Lattice parameter a and Fermi velocity of crystals of the NiAs type

Below are 11 crystals of the NiAs type. Their lattice parameter a and Fermi velocity come from calculations with MS2 in VASP. The mean atomic mass follows from the formula alone. It is not a result of the calculations.

\begin{tabular}{lrrr}
\hline
crystal & a (Å) & mean atomic mass (u) & mean Fermi velocity (×10⁵ m/s) \\
\hline
VN & 2.7364 & 32 & 2.7 \\
TiAs & 3.6325 & 61 & 3.2 \\
NbP & 3.4243 & 62 & 3.5 \\
NbN & 2.9871 & 53 & 4.3 \\
HfN & 3.1220 & 96 & 5.1 \\
NbS & 3.2871 & 62 & 5.4 \\
InP & 3.8393 & 73 & 6.0 \\
BiSb & 4.3255 & 165 & 7.6 \\
PtBi & 4.3594 & 202 & 8.9 \\
BP & 3.0440 & 21 & 10.7 \\
SiGe & 3.7414 & 50 & 11.1 \\
\hline
\end{tabular}

In most cases, a larger lattice parameter a goes with a higher mean atomic mass. There may be exceptions. SiGe does not fit the trend when compared with HfN. It has the larger lattice parameter a of the two (3.7414 Å and 3.1220 Å). However, its mean atomic mass is lower (50 u and 96 u). The lattice parameter a is largest for PtBi, at 4.3594 Å. It is smallest for VN, at 2.7364 Å. The mean lattice parameter a is 2.9485 Å for the 3 crystals that contain nitrogen. It is 3.7067 Å for the other crystals.